## Results for crystals that contain aluminium: Poisson's ratio and mean nearest-neighbour distance

Listed below are 9 crystals that contain aluminium with their Poisson's ratio and mean nearest-neighbour distance. All values were calculated with MACE-MPA-0 in MACE 0.3.16.

| crystal | Poisson's ratio | mean nearest-neighbour distance (Å) |
|---|---|---|
| BaScAlB2O7 (R3) | 0.40 | 1.589 |
| Nb3AlCo8 (C2/m) | 0.33 | 2.482 |
| AlCoCu (P3m1) | 0.32 | 2.477 |
| TiAl (NiAs type) | 0.31 | 2.837 |
| YAl6InO12 (P1) | 0.31 | 1.838 |
| Al8Co4Ni2PtRh (I4/mmm) | 0.30 | 2.495 |
| AlMoN2 (Pmma) | 0.30 | 2.074 |
| Al3SbAsP (Pmm2) | 0.30 | 2.443 |
| YTiAl2O6 (P4/mmm) | 0.28 | 1.981 |

No clear relation between the Poisson's ratio and the mean nearest-neighbour distance can be seen in this table. The mean nearest-neighbour distance is largest for TiAl (2.837 Å) and smallest for BaScAlB2O7 (1.589 Å).